Calculated maximum zone-centre phonon frequency without LO shift, elastic constant C13 and volume per atom of crystals of space group P-6m2

The table below lists the maximum zone-centre phonon frequency without LO shift, elastic constant C13 and volume per atom of 13 crystals of space group P-6m2, which we calculate with r2SCAN in the unnamed plane-wave code.

```
crystal    max. phonon at Γ, no LO shift (cm⁻¹)  C13 (GPa)  volume per atom (Å³)
LaPtSb                                    184.0         48                  25.6
K2ZnCdSb2                                 193.2          8                  33.1
Cu3Pd3Sn2                                 215.5        111                  15.2
NbCo6W                                    311.7        167                  11.4
Y2Sc2Si3                                  357.8         44                  25.4
Cr3Ge2                                    378.1        100                  13.7
Mo2SiC                                    595.1        186                  12.5
ZrNb2MoN4                                 640.3        177                  10.8
Zr2TiNbN4                                 658.0        143                  11.0
ScGaIn2O6                                 668.6        119                  12.2
ScAlBi2O6                                 813.6        132                  13.7
Al2InCuO4                                 821.6         64                  10.8
Y2ScAlO6                                  847.7        129                  12.7
```

- Mo2SiC shows the highest elastic constant C13 in the table, at 186 GPa, while K2ZnCdSb2 has the lowest, at 8 GPa.
- In most cases, a larger volume per atom goes together with a lower elastic constant C13.
- Compare ScAlBi2O6 with Al2InCuO4: ScAlBi2O6 has the larger volume per atom, 13.7 Å³ against 10.8 Å³, while its elastic constant C13 of 132 GPa is higher than the 64 GPa of Al2InCuO4.
- A nearly equal volume per atom (11.0 Å³ for Zr2TiNbN4, 10.8 Å³ for Al2InCuO4) does not bring a similar elastic constant C13 here, since the values are 143 GPa and 64 GPa.

Whether all of these crystals can be made remains open, since calculations of this kind do not show it. Some exist only on paper.